Calculated change in volume per atom and distance to the site's neighbours of point defects in crystals that contain oxygen

We calculated the change in volume per atom and distance to the site's neighbours of 13 point defects in crystals that contain oxygen with PBEsol, using Quantum ESPRESSO, and collect the results here.

```
crystal    crystal structure                                        defect  change in volume (%)  mean distance to neighbours (Å)
ZrTiPb2O6               I4mm                                       16.7% F                  3.87                           2.2344
Li2MnO2                P-3m1                                       16.7% N                 -1.48                           2.0669
Ba2YCu3O7               Pmmm                                      14.3% Cl                 17.12                           2.3452
Sc2O3                   R-3c                                        25% Sn                  4.72                           2.2594
NaRhO2                  R-3m                                      14.3% Ca                  0.75                           2.3570
ZrHfO4                 P-4m2  25% N, −1% biaxial strain in the (001) plane                  0.21                           2.1804
ZrO2                P4_2/nmc                    Nb-doped, cell of 24 atoms                 -0.83                           1.9998
ZrHfSi2O8              I-4m2                                      16.7% Ga                  1.91                           1.7965
GaInO3                   R3c                     W-doped, cell of 40 atoms                  0.64                           2.0594
HfTi3O8                   Cm                                      11.1% Sb                  1.64                           1.9844
WMoO6                   P4mm                    Nb-doped, cell of 32 atoms                  1.17                           1.9305
YNbO4                   P2_1                    Hf-doped, cell of 24 atoms                 -2.10                           2.1561
BaTi2PbO6               Pmm2                                       16.7% N                  1.86                           2.0298
```

In this table, Ba2YCu3O7 with 14.3% Cl has the largest change in volume per atom, at 17.12 %, and Hf-doped YNbO4 the smallest, at -2.10 %. The change in volume per atom and the distance to the site's neighbours do not show any clear connection across these crystals.